On the surface energy and mean nearest-neighbour distance of films that contain bromine

For 8 films that contain bromine, the surface energy and mean nearest-neighbour distance were computed with Quantum ESPRESSO 7.5 using PBE. The values are collected in the table below.

```
crystal         crystal structure    film  surface energy (J/m²)  mean nearest-neighbour distance (Å)
CuBr(110)             zinc blende   4.0 Å                   0.05                                2.378
K2PtBr6(111)                Fm-3m   6.1 Å                   0.05                                2.709
TlBr(001)               rock salt  13.5 Å                   0.06                                3.204
CsCdBr3(10-10)           P6_3/mmc   6.8 Å                   0.07                                2.982
K3I2Br(10-10)               P-3m1  17.2 Å                   0.23                                3.373
K3BrCl2(001)                 Immm  20.7 Å                   0.27                                3.172
PbSbBrO2(100)                I4mm   7.9 Å                   0.29                                2.342
Nb4PBr(110)                  P4mm   9.5 Å                   1.03                                2.597
```

The mean nearest-neighbour distance ranges from 2.342 Å for PbSbBrO2(100) to 3.373 Å for K3I2Br(10-10). Across these crystals, surface energy and mean nearest-neighbour distance appear to vary independently of one another.